For 13 point defects in crystals that contain silver, the table gives the density of states near the Fermi level and defect formation energy, as calculated with PBEsol in the unnamed plane-wave code.

```
crystal	crystal structure	defect	DOS within 0.4 eV of the Fermi level (states/eV per atom)	defect formation energy (eV)
Li6ZnAg	R-3m	Li-on-Ag antisite, cell of 32 atoms	0.4	0.6
Fe3Ag	Cu3Au type	Ag vacancy, cell of 31 atoms	1.0	3.1
AgSnBi	R-3m	Ag interstitial, cell of 25 atoms	0.3	0.0
Li3Ag3Sn2	Pmm2	Sn interstitial, −1% biaxial strain in the (001) plane, cell of 33 atoms	0.2	1.6
AgMo3	P2/m	Ag-on-Mo antisite (14-fold site), cell of 24 atoms	0.8	-0.6
Zr3Ag	Cu3Au type	O interstitial, cell of 33 atoms	1.1	-5.4
Ni2Cu3AgSn2	Pm	Ag-on-Sn antisite (site 1 of 2), cell of 32 atoms	0.5	0.6
TiTaAl3Ag3	Pmm2	Al-on-Ti antisite, cell of 32 atoms	0.6	-0.2
ZnGaAgSe3	Cm	Ga-on-Ag antisite, cell of 36 atoms	0.0	0.7
AlCuAg	Imm2	Al-on-Cu antisite, cell of 27 atoms	0.2	0.4
Mg4Ag3Au	Im-3m	Mg-on-Ag antisite, cell of 64 atoms	0.3	0.5
YMgAg	P-62m	Mg vacancy (9-fold site), cell of 26 atoms	0.9	0.7
In2Ag9Sn	Cmmm	Sn interstitial, cell of 25 atoms	0.3	2.6
```

The highest defect formation energy belongs to the Ag vacancy in Fe3Ag, at 3.1 eV. The lowest belongs to the O interstitial in Zr3Ag, at −5.4 eV. Density of states near the Fermi level and defect formation energy appear unrelated in these data. Each defect is neutral, and any atom added or removed is exchanged with its pure element.